# Progress table: ionisation energy, surface energy and band gap of films with (11-20) faces

This report covers 12 films with (11-20) faces. For each of them I calculated the ionisation energy, surface energy and band gap with PBEsol in VASP 6.6.1, and the table gives the values.

```
crystal            crystal structure    film  ionisation energy (eV)  surface energy (J/m²)  band gap (eV)
AgBr(11-20)                 wurtzite   4.4 Å                    5.87                    0.1           2.11
Tl2BrCl(11-20)                  R-3m   9.1 Å                    5.50                    0.1           2.85
B2PN(11-20)                     P3m1   7.2 Å                    4.91                    0.2           0.93
ScInSe3(11-20)              P6_3/mmc   8.6 Å                    5.26                    0.3           1.06
ZnCdSe2(11-20)                   R3m   4.1 Å                    5.79                    0.3           2.11
GaInSb2(11-20)                  P3m1   4.4 Å                    5.07                    0.4           1.26
MgCdSe2(11-20)                  P3m1  10.7 Å                    5.92                    0.4           1.86
AlGaIn2Sb4(11-20)               P3m1   4.5 Å                    5.14                    0.4           1.36
In2PN(11-20)                     R3m   7.6 Å                    5.17                    0.6           0.60
Al2PN(11-20)                     R3m   5.2 Å                    5.22                    0.9           0.78
Mg3P2(11-20)                   P-3m1   8.3 Å                    4.37                    0.9           0.90
MgGeN2(11-20)                   P3m1  16.0 Å                    4.63                    1.1           0.57
```

Of the crystals in the table, MgCdSe2(11-20) has the highest ionisation energy (5.92 eV) and Mg3P2(11-20) the lowest ionisation energy (4.37 eV). Broadly, a crystal with a larger band gap also has a higher ionisation energy in these results. The trend does not hold for Tl2BrCl(11-20) and MgCdSe2(11-20). Although the band gap of Tl2BrCl(11-20) is larger (2.85 eV compared with 1.86 eV), its ionisation energy of 5.50 eV is lower than the 5.92 eV of MgCdSe2(11-20). The mean ionisation energy differs between the two groups, at 5.66 eV for the 3 crystals that contain selenium and 5.10 eV for all others.